Here are calculated formation energy and lattice parameter a for 9 crystals of space group F-43m that contain tungsten. The calculations were done with r2SCAN in VASP. The mean atomic mass column comes from the chemical formula alone.

| crystal | formation energy (eV/atom) | a (Å) | mean atomic mass (u) |
|---|---|---|---|
| TaRuWMo | -0.1039 | 6.30 | 140.45 |
| TaReW2 | -0.1764 | 6.36 | 183.71 |
| TaNbRuW | -0.1106 | 6.37 | 139.69 |
| KMgNbWO6 | -2.3708 | 7.91 | 43.61 |
| KNbCdWO6 | -2.2404 | 7.93 | 52.42 |
| KCaNbWO6 | -2.7103 | 7.94 | 45.19 |
| KSrNbWO6 | -2.7675 | 7.98 | 49.95 |
| SrNbTlWO6 | -2.4941 | 8.04 | 66.47 |
| Ag4WMoO8 | -1.3695 | 9.32 | 59.95 |

Crystals with a larger lattice parameter a mostly have a lower formation energy, though not in every case. One exception is Ag4WMoO8: its lattice parameter a is larger than that of KCaNbWO6 (9.32 Å against 7.94 Å), yet its formation energy is higher (-1.3695 eV/atom against -2.7103 eV/atom). Of all entries, Ag4WMoO8 has the largest lattice parameter a, at 9.32 Å, and TaRuWMo has the smallest, at 6.30 Å. Averaged over the 3 crystals that contain tantalum, the lattice parameter a is 6.34 Å, against 8.19 Å for the rest.